## Computed mean nearest-neighbour distance and density for crystals of space group Cc

The table lists the mean nearest-neighbour distance and density of 19 crystals of space group Cc, calculated with PET-OMat-S in UPET 0.3.1.

| crystal | mean nearest-neighbour distance (Å) | density (g/cm³) |
|---|---|---|
| Cu2SnS3 | 2.33 | 4.629 |
| Mg2VInO6 | 1.92 | 4.150 |
| Cu2GeSe3 | 2.42 | 5.420 |
| Si2Ge3Sn | 2.46 | 4.487 |
| Cu2GeS3 | 2.27 | 4.362 |
| TaNb3P4 | 2.54 | 7.527 |
| Cu2GeTe3 | 2.59 | 5.849 |
| Pd3PtSi3Ge | 2.46 | 8.960 |
| Li2VO3 | 1.94 | 3.545 |
| Na4FeO3 | 2.11 | 2.628 |
| AlInAsP | 2.46 | 4.153 |
| Ge2PNO | 1.92 | 4.012 |
| P2Te2O9 | 1.64 | 4.239 |
| Nb3AsP2 | 2.55 | 6.873 |
| AlIn3As4 | 2.58 | 4.982 |
| ZrHfSi3 | 2.59 | 7.108 |
| ZnCdHgTe3 | 2.75 | 6.178 |
| AlIn2N3 | 2.00 | 5.897 |
| Ti2N2O | 1.90 | 4.375 |

Where the density was higher, the mean nearest-neighbour distance was usually larger too. AlIn2N3 and AlInAsP went against this tendency. AlIn2N3 had the higher density (5.897 g/cm³ against 4.153 g/cm³), yet its mean nearest-neighbour distance (2.00 Å) was smaller than that of AlInAsP (2.46 Å).